## Calculated values for crystals of space group I-4, band gap, formation energy and density

Using PBEsol in GPAW, we computed the band gap, formation energy and density of 11 crystals of space group I-4. The table summarizes what came out.

```
crystal     band gap (eV)  formation energy (eV/atom)  density (g/cm³)
Zr2HfSnO8           3.738                     -3.0578              7.5
Sr2WMoO8            3.927                     -2.6553              5.6
BaSrWMoO8           3.946                     -2.6359              5.7
GeSnO4              2.801                     -1.4931              3.8
ScZnCdCuS4          1.675                     -0.9410              4.1
MgSi2GeN4           0.000                     -0.7049              3.8
VAlSe4              0.242                     -0.4981              4.3
Ga2CuAuSe4          0.000                     -0.3779              6.5
Ga4SbAs5            0.000                     -0.0998              5.1
Si2GeSnP4           0.000                      0.0524              4.0
NbZn2BAs4           0.000                      0.0965              5.5
```

Sorting by band gap and by formation energy gives broadly opposite orders, since crystals with a larger band gap tend to have a lower formation energy. When BaSrWMoO8 and Zr2HfSnO8 are compared, the tendency is reversed: BaSrWMoO8 has the larger band gap, 3.946 eV against 3.738 eV, yet its formation energy is higher, -2.6359 eV/atom against -3.0578 eV/atom. The formation energy spans a range from -3.0578 eV/atom for Zr2HfSnO8 up to 0.0965 eV/atom for NbZn2BAs4.